## Band gaps, computed for crystals that contain tantalum

This table contains 10 crystals that contain tantalum with their band gaps, calculated with SCAN in GPAW. Before the property calculations, each structure was relaxed with PBE. The column for mean atomic mass is computed from the formula alone.

```
crystal,structure,band gap (eV),mean atomic mass (u)
Li2TaNbO6,C2,4.30,38
NaLiTaNbO6,C2,4.33,40
K2TaSbO6,Fm-3m,2.80,48
YTaO4,Cmmm,3.07,56
LaTaO4,Cmmm,2.71,64
LaTaO4,P-4m2,2.40,64
LuTaO4,Cmmm,3.07,70
Ta3AlCo8,C2/m,0.00,87
Ta2Nb2AsP3,Cm,0.00,89
TaWMo2,P2/m,0.00,139
```

Crystals with a higher mean atomic mass tend to have a smaller band gap. LuTaO4 and K2TaSbO6 do not follow this tendency. The mean atomic mass of LuTaO4 is higher (70 u vs. 48 u), yet its band gap is larger than that of K2TaSbO6 (3.07 eV vs. 2.80 eV). For the 7 entries that contain oxygen, the mean band gap is 3.24 eV. It is 0.00 eV for all other entries.